# Calculated density, volume per atom and net spin moment per atom: crystals that contain vanadium

The table lists density, volume per atom and net spin moment per atom for 6 crystals that contain vanadium, calculated with PBEsol in Quantum ESPRESSO.

| crystal | density (g/cm³) | volume per atom (Å³) | net moment per atom (μB) |
|---|---|---|---|
| VIr3O6 (R3) | 11.322 | 10.6 | 0.200 |
| Ta2NbVSe8 (Pmmm) | 7.141 | 22.0 | 0.091 |
| Ba2VSbO6 (Fm-3m) | 6.841 | 13.2 | 0.200 |
| LiV2O4 (spinel) | 4.244 | 9.7 | 0.367 |
| V2Mn2O7 (C2/m) | 4.054 | 12.1 | 0.909 |
| Ti2NbVS8 (Pmmm) | 3.679 | 18.7 | 0.033 |

The volume per atom of Ta2NbVSe8, 22.0 Å³, is the largest in the table. That of LiV2O4, 9.7 Å³, is the smallest. Volume per atom and net spin moment per atom tend to move in opposite directions: where volume per atom is larger, net spin moment per atom is mostly smaller. One exception: Ta2NbVSe8, with volume per atom 22.0 Å³, has a net spin moment per atom of 0.091 μB, while Ti2NbVS8, with volume per atom 18.7 Å³, has 0.033 μB. So Ta2NbVSe8 has the larger volume per atom but its net spin moment per atom is larger.